The table below lists minimum optical phonon frequency and Debye temperature for 8 crystals of space group Pmn2_1, all calculated with PBEsol in GPAW 26.7.0.

\begin{tabular}{lrr}
\hline
crystal & min. optical phonon at Γ (cm⁻¹) & elastic Debye temperature (K) \\
\hline
RuAsP & 136.1 & 550.49 \\
FeTeSe & 123.6 & 417.92 \\
FePI & 114.2 & 404.30 \\
RuSbAs & 96.1 & 408.94 \\
Al2AsP & 86.3 & 442.31 \\
AlCuTe2 & 44.1 & 232.44 \\
Ga2AsCl & 42.8 & 175.76 \\
CuBiPCl & 35.9 & 206.14 \\
\hline
\end{tabular}

In most cases, a crystal whose minimum optical phonon frequency is higher also has a higher Debye temperature. Compared with Al2AsP, FePI has a higher minimum optical phonon frequency, 114.2 cm⁻¹ against 86.3 cm⁻¹. Even so, its Debye temperature of 404.30 K is lower than that of Al2AsP, 442.31 K.